### Crystals of space group P-3m1: formation energy and minimum direct gap

For 15 crystals of space group P-3m1, the table gives the formation energy and minimum direct gap as calculated in GPAW at the r2SCAN level.

| crystal | formation energy (eV/atom) | minimum direct gap (eV) |
|---|---|---|
| YScAl2O6 | −3.516 | 5.022 |
| La2YScO6 | −3.373 | 2.488 |
| ScAl2BiO6 | −2.766 | 2.939 |
| KAlMo2O8 | −2.452 | 4.247 |
| SiGeO4 | −2.199 | 4.686 |
| CsMo2BiO8 | −2.050 | 3.867 |
| SrMg2N2 | −0.860 | 2.420 |
| CaZn2P2 | −0.848 | 1.449 |
| SrCd2As2 | −0.783 | 0.658 |
| Mg3As2 | −0.766 | 1.720 |
| BaCd2P2 | −0.745 | 1.145 |
| ScAlBN3 | −0.715 | 1.472 |
| CaMg2Bi2 | −0.703 | 1.211 |
| CsAu3S2 | −0.567 | 2.551 |
| Pb6Te5Se | −0.525 | 0.947 |

Compared pair by pair, the crystal whose minimum direct gap is larger usually has the lower formation energy. CsAu3S2 and CaZn2P2 go against this tendency. CsAu3S2 has the larger minimum direct gap (2.551 eV against 1.449 eV), yet its formation energy is higher: −0.567 eV/atom against −0.848 eV/atom. Also compare SiGeO4 with La2YScO6. Although the minimum direct gap of SiGeO4 is larger (4.686 eV versus 2.488 eV), its formation energy is higher (−2.199 eV/atom versus −3.373 eV/atom). Averaged over the 6 crystals that contain oxygen, the formation energy is −2.726 eV/atom. For the rest it is −0.724 eV/atom.

These results say nothing about whether each crystal can actually be made, and some are known only from calculations.